Here you'll find 10 point defects in crystals that contain sulfur. For each, the defect formation energy, maximum shift of a host atom and outward shift of the neighbours were calculated with MACE-MPA-0 in MACE.

\begin{tabular}{lrrrrr}
\hline
crystal & crystal structure & defect & defect formation energy (eV) & max. shift of a host atom (Å) & mean outward shift of neighbours (Å) \\
\hline
Na2Be3S4 & P-6m2 & S vacancy (3-fold site), cell of 26 atoms & 4.6 & 0.3 & 0.306 \\
SnS2 & – & Sn vacancy, sheet, cell of 35 atoms & 3.6 & 0.9 & -0.341 \\
Cd3Se2S & Cm & Se vacancy (site 3 of 4), cell of 35 atoms & 2.6 & 0.7 & -0.325 \\
SnPbSeS & R3m & Se-on-Sn antisite, cell of 28 atoms & 1.8 & 0.2 & 0.115 \\
Zn2CdHgS4 & P3m1 & S vacancy (next to 3 Hg and 1 Zn), +2.4\% biaxial strain in the (0001) plane, cell of 31 atoms & 1.5 & 0.6 & -0.344 \\
Ge4Te3S & Pm & Ge-on-Te antisite (site 3 of 3), cell of 32 atoms & 1.1 & 0.6 & -0.264 \\
MgZn2SeS2 & P3m1 & Se-on-S antisite (next to 3 Mg and 1 Zn), cell of 24 atoms & 0.4 & 0.1 & 0.086 \\
MoSeS & – & Se-on-S antisite, sheet, cell of 36 atoms & 0.3 & 0.0 & 0.004 \\
TeSO6 & R-3 & S-on-Te antisite, cell of 32 atoms & -0.7 & 0.8 & -0.143 \\
B2TeS2 & – & B-on-Te antisite, sheet, cell of 35 atoms & -1.7 & 1.0 & -0.798 \\
\hline
\end{tabular}

Among these, the S vacancy in Na2Be3S4 has the largest outward shift of the neighbours (0.306 Å) and the B-on-Te antisite in B2TeS2 has the smallest outward shift of the neighbours (-0.798 Å). Crystals with a larger maximum shift of a host atom tend to have a smaller outward shift of the neighbours. Not every pair fits. The maximum shift of a host atom of the S vacancy in Na2Be3S4 is larger than that of the Se-on-S antisite in MoSeS (0.3 Å against 0.0 Å), and still the outward shift of the neighbours of the S vacancy in Na2Be3S4 is larger (0.306 Å against 0.004 Å). On average, the outward shift of the neighbours is -0.402 Å for the 3 crystals that contain tellurium and -0.071 Å for the rest. Defects are treated as neutral here, and the energies are for atoms exchanged with the pure elements.